The following table gives the calculated band gaps of 16 crystals of three elements. The calculations were carried out with PBE0 in VASP 6.6.1. All calculations were performed on structures that had been relaxed with r2SCAN beforehand. The column of mean atomic masses is derived from the formulae and does not depend on the calculations.

\begin{tabular}{lrrr}
\hline
crystal & structure & mean atomic mass (u) & band gap (eV) \\
\hline
MgVO3 & Cmcm & 25 & 4.783 \\
TiGeO4 & P-42\_1m & 31 & 3.951 \\
MgSc2S4 & spinel & 35 & 3.324 \\
HfNbO4 & C2/m & 56 & 1.887 \\
In6WO12 & R-3 & 56 & 4.405 \\
HfSiC2 & P3m1 & 58 & 2.626 \\
Zn7Se3S4 & R3m & 59 & 3.243 \\
AgSbS2 & R-3m & 73 & 1.221 \\
CuBiO2 & Immm & 76 & 2.316 \\
Ga3SbAs2 & I-4m2 & 80 & 1.480 \\
In5As3P2 & Imm2 & 86 & 1.254 \\
In3As2P & C2 & 88 & 1.305 \\
Ga6Sb5As & Cm & 92 & 1.095 \\
Ca2AuSb & Heusler & 100 & 1.194 \\
Cd2TeSe & I-42d & 108 & 2.000 \\
Hg5SeS4 & I-4m2 & 121 & 0.508 \\
\hline
\end{tabular}

The band gap ranges from 0.508 eV for Hg5SeS4 to 4.783 eV for MgVO3. As a rule, though not without exceptions, the crystals with the larger band gaps are those with the lower mean atomic masses. An exception is provided by Cd2TeSe and AgSbS2. The band gap is larger for Cd2TeSe, at 2.000 eV compared with 1.221 eV, yet the mean atomic mass of Cd2TeSe is higher, at 108 u compared with 73 u. The mean band gap is 3.468 eV among the 5 crystals that contain oxygen and 1.750 eV among the remaining ones.